The table below lists the outward shift of the neighbours and maximum shift of a host atom of 12 point defects in crystals that contain phosphorus, all of which were calculated with PBE in Quantum ESPRESSO 7.5.

```
crystal    crystal structure                                                                          defect  mean outward shift of neighbours (Å)  max. shift of a host atom (Å)
GaIn4AsP4                R3m                                      In vacancy (site 1 of 4), cell of 29 atoms                                -0.291                           0.46
GaInP2                  P3m1                                       P vacancy (site 1 of 6), cell of 35 atoms                                -0.256                           0.38
SnP                rock salt                                              P-on-Sn antisite, cell of 32 atoms                                -0.111                           0.29
In3As2P                 P3m1                             In vacancy (next to 3 As and 1 P), cell of 23 atoms                                -0.254                           0.27
Hf2P2S                 P-3m1                                                     S vacancy, cell of 29 atoms                                 0.173                           0.27
Sr2AgAuP2              P-6m2                                                    Ag vacancy, cell of 23 atoms                                -0.025                           0.13
GaInAsP                  R3m  As-on-In antisite, −0.75% biaxial strain in the (0001) plane, cell of 28 atoms                                -0.024                           0.11
GaP              zinc blende                                                    Ga vacancy, cell of 31 atoms                                -0.103                           0.10
AlGa2As2P               P3m1                     Al-on-As antisite (next to 3 Al and 1 Ga), cell of 24 atoms                                 0.073                           0.10
Al3AsP2                 P3m1                                P-on-Al antisite (next to 4 P), cell of 24 atoms                                -0.001                           0.08
Ga2AsP                   R3m                                              As-on-P antisite, cell of 28 atoms                                 0.068                           0.07
GaAlP2                 P-4m2                                              P-on-Al antisite, cell of 32 atoms                                 0.052                           0.05
```

Looking across the table, the outward shift of the neighbours and the maximum shift of a host atom mostly move in opposite directions, so that a larger outward shift of the neighbours usually comes with a smaller maximum shift of a host atom. The comparison between the S vacancy in Hf2P2S and the Ga vacancy in GaP runs the other way. Although the outward shift of the neighbours of the S vacancy in Hf2P2S is larger, at 0.173 Å against -0.103 Å, its maximum shift of a host atom is larger, at 0.27 Å against 0.10 Å. Of all the entries, the In vacancy in GaIn4AsP4 shows the largest maximum shift of a host atom, namely 0.46 Å, and the P-on-Al antisite in GaAlP2 the smallest, namely 0.05 Å.